The table below lists the formation energy, effective electron mass and volume per atom of 12 crystals that contain lithium, calculated with rSCAN in VASP 6.6.1.

```
crystal     structure  formation energy (eV/atom)  electron mass (mₑ)  volume per atom (Å³)
LiRePb2O6       Fm-3m                      -1.642                 0.7                 12.41
LiGaF4          P-43m                      -2.908                 0.7                 12.20
LiGaSeS    I2_12_12_1                      -1.126                 0.3                 21.54
Li2AlGaO4        C2/m                      -2.624                 0.5                  8.38
LiGaSe2         I-42d                      -1.059                 0.3                 23.30
LiTlCl3         Fm-3m                      -1.061                 0.3                 33.56
Li2AlGaO4      Pmn2_1                      -2.633                 0.4                 10.26
LiSbTe2          R-3m                      -0.497                 0.2                 28.75
LiPF4           P-43m                      -2.155                 2.0                 13.08
LiBiO3            R-3                      -1.346                 0.4                 12.42
Li2MgC2O6         R-3                      -2.142                 1.8                  8.95
Li2BiSbO6          R3                      -1.623                 0.5                 11.81
```

As a rule, the crystals whose volume per atom is larger are also those whose formation energy is higher. The tendency is not without exceptions. The tendency does not hold for LiGaF4 and Li2MgC2O6: with 12.20 Å³ the volume per atom of LiGaF4 is larger than the 8.95 Å³ of Li2MgC2O6, while the formation energy of LiGaF4, -2.908 eV/atom, is lower than that of Li2MgC2O6, -2.142 eV/atom.